Films with (001) faces: work function and mean nearest-neighbour distance

For 8 films with (001) faces, the work function and mean nearest-neighbour distance were calculated with PBEsol. The calculations were run in SIESTA, and the results are collected in the table.

| crystal | crystal structure | film | work function (eV) | mean nearest-neighbour distance (Å) |
|---|---|---|---|---|
| Si(001) | I4_1/amd | 10.6 Å | 4.35 | 2.45 |
| AuSn4(001) | Ccce | 10.0 Å | 4.24 | 2.80 |
| MoO2(001) | P4_2/mnm | 8.0 Å | 3.92 | 1.90 |
| Ga(001) | Cmce | 13.4 Å | 4.03 | 2.50 |
| TiSi2(001) | – | 9 Å, Ti at the surface | 3.52 | 2.50 |
| ZrTiNi2Si4(001) | – | 10 Å, Zr at the surface | 2.72 | 2.35 |
| CsO2(001) | I4/mmm | 10.7 Å | 3.99 | 1.86 |
| In(001) | I4/mmm | 20.2 Å | 3.84 | 3.28 |

Between mean nearest-neighbour distance and work function, no clear connection can be made out for these crystals. A mean work function of 3.53 eV is found for the 3 crystals that contain silicon, compared with 4.00 eV for the rest.